# Calculated defect formation energy and maximum gap near the Fermi level of point defects in crystals that contain bismuth

This memo collects calculated defect formation energy and maximum gap near the Fermi level for 6 point defects in crystals that contain bismuth. The calculations were run with PBE+D3(BJ) in ABINIT.

```
crystal	crystal structure	defect	defect formation energy (eV)	max. gap near the Fermi level (eV)
BiSb3Te3Se3	Cm	Te vacancy (site 3 of 3), cell of 29 atoms	1.60	0.3
BiSCl	Pnma	S-on-Cl antisite, cell of 24 atoms	2.26	1.3
Bi2I5Br	Cm	Bi interstitial, cell of 25 atoms	1.46	0.9
BiSeBr	Pnma	H interstitial, cell of 25 atoms	1.22	1.3
Bi4Te3S3	Cm	S vacancy (site 2 of 3), cell of 29 atoms	2.22	0.6
BiSb3Te4Se2	Cm	Te vacancy (site 1 of 4), cell of 29 atoms	1.51	0.2
```

Averaged over the 3 crystals that contain tellurium, the maximum gap near the Fermi level is 0.4 eV, compared with 1.2 eV for the rest. Knowing the maximum gap near the Fermi level of a crystal in this table says little about its defect formation energy. For these defects, which are neutral, the energies are based on exchanging atoms with the pure elements.